Comparison of crystals of space group I-4 by calculated mean nearest-neighbour distance, Poisson's ratio, shear modulus and Debye temperature

Calculations with PET-MAD-S 1.6 in UPET were carried out for 17 crystals of space group I-4. The resulting mean nearest-neighbour distance, Poisson's ratio, shear modulus and Debye temperature are summarized in the table. Calculations of this kind do not show whether all of these crystals can be made, and some of them exist only on paper.

```
crystal      mean nearest-neighbour distance (Å)  Poisson's ratio  shear modulus (GPa)  elastic Debye temperature (K)
LiCuHgPbTe4                               2.6669           0.3662                 9.79                         130.91
MgCu2PbTe4                                2.6518           0.3655                12.47                         156.30
InTlAg2S4                                 2.5096           0.4001                11.43                         166.25
MgCu2SnTe4                                2.6372           0.3350                16.84                         189.83
MgCu2GeTe4                                2.6065           0.3269                18.93                         205.46
AlGaCuSe4                                 2.4017           0.3022                18.81                         229.93
WMoPb2O8                                  1.9197           0.3561                23.03                         236.56
BeAg2SnS4                                 2.2675           0.3535                19.68                         249.90
Al2HgS4                                   2.3051           0.2690                23.74                         285.17
Zn2GeSnAs4                                2.4720           0.2549                35.82                         295.78
LiAl2AgS4                                 2.3231           0.3223                21.96                         329.57
Mg2GeSnP4                                 2.4141           0.2969                29.30                         350.85
TiCrBi2O8                                 1.8534           0.3472                42.05                         350.92
Be2SiSnAs4                                2.3179           0.2164                48.97                         388.41
YV2InO8                                   1.8181           0.3453                54.01                         476.03
Na2SbPN4                                  1.8923           0.2548                52.75                         506.77
ZrSi4C5                                   1.9135           0.2827               101.30                         756.98
```

In most cases, the Debye temperature is lower where the Poisson's ratio is higher. An exception to this tendency is provided by YV2InO8 and Al2HgS4: YV2InO8 has the higher Poisson's ratio of the two (0.3453 against 0.2690), yet its Debye temperature (476.03 K) is higher than that of Al2HgS4 (285.17 K).

Likewise, the Poisson's ratio of TiCrBi2O8 is higher than that of AlGaCuSe4 (0.3472 compared with 0.3022), whereas its Debye temperature is higher (350.92 K against 229.93 K). Along the series MgCu2GeTe4 0.3269, MgCu2SnTe4 0.3350, MgCu2PbTe4 0.3655, in which one element is replaced by the next member of its group, the Poisson's ratio rises at each step. For the remaining crystals the mean Poisson's ratio is 0.3077, whereas for the 3 crystals that contain lead it is 0.3626.